## Calculated volume per atom and formation energy for crystals of space group Pnma

Let us work through a set of 11 crystals of space group Pnma. Their volume per atom and formation energy were calculated with VASP at the PBE level and are listed below. One column is different: the mean atomic mass is simply taken from the formula of each crystal.

```
crystal     volume per atom (Å³)  formation energy (eV/atom)  mean atomic mass (u)
VCoP                       11.44                       -0.85                    47
MnIrSi                     14.07                       -0.54                    92
ZrMnP                      14.64                       -1.06                    59
NdNi5Hg                    14.84                       -0.19                    91
ScCoGe                     15.46                       -0.72                    59
MnZn3RuSn2                 17.09                       -0.05                    84
DyErMnB2                   17.13                       -0.09                    81
Sr2MnAuGe2                 23.48                       -0.42                    95
Nd3CoGe2                   24.43                       -0.66                   106
NaMnSb4                    28.15                       -0.04                    94
KVSb4                      30.32                       -0.02                    96
```

- Comparing the columns, crystals with a higher mean atomic mass mostly have a larger volume per atom as well.
- A departure from this is found for MnIrSi and ScCoGe. Although the mean atomic mass of MnIrSi is higher (92 u versus 59 u), its volume per atom is smaller (14.07 Å³ versus 15.46 Å³).
- Of all the crystals listed, KVSb4 has the largest volume per atom, 30.32 Å³, while VCoP has the smallest, 11.44 Å³.